A computational survey of density and mean nearest-neighbour distance in crystals of four elements

We report the density and mean nearest-neighbour distance of 14 crystals of four elements, calculated at the PET-MAD-S 1.6 level with UPET 0.3.1. The mean atomic mass is not a calculated quantity but follows directly from the chemical formula. These calculations give no indication of whether each crystal can be synthesised, and some of them have so far been proposed only on paper.

```
crystal,structure,density (g/cm³),mean nearest-neighbour distance (Å),mean atomic mass (u)
CsNaPb2Br6,P4/mmm,4.23,3.1785,105
Sr2Pb2Bi3Cl3,Cm,6.44,3.0363,132
K2GeSnI6,Pm,3.94,2.9781,103
Ga2In3Sb4As,Cm,5.59,2.6521,105
TiMoSi2Ge2,C2,6.66,2.5633,58
AlGa3Bi2As2,Pm,6.12,2.5358,100
Al5NiCuPt2,P3m1,7.29,2.4725,72
In4SbAs2N,Cm,5.91,2.4294,93
Al3Ga2In3P8,Cm,3.79,2.3941,51
InCuSeS,Pmm2,5.26,2.3891,72
ZnCd2Br4F2,I4/mmm,4.01,2.3249,72
Sr2TiPbO6,P4mm,6.29,2.1095,53
ScGaBN3,P3m1,4.36,1.7808,28
ZrHfSi2O8,I-4m2,5.78,1.7073,38
```

The largest mean nearest-neighbour distance in the table belongs to CsNaPb2Br6 (3.1785 Å), and the smallest to ZrHfSi2O8 (1.7073 Å). On the whole, the data show a positive tendency, with a higher mean atomic mass mostly found alongside a larger mean nearest-neighbour distance. TiMoSi2Ge2 and In4SbAs2N run counter to this tendency. The mean nearest-neighbour distance of TiMoSi2Ge2 (2.5633 Å) exceeds that of In4SbAs2N (2.4294 Å), whereas the mean atomic mass of TiMoSi2Ge2 (58 u) is lower than that of In4SbAs2N (93 u).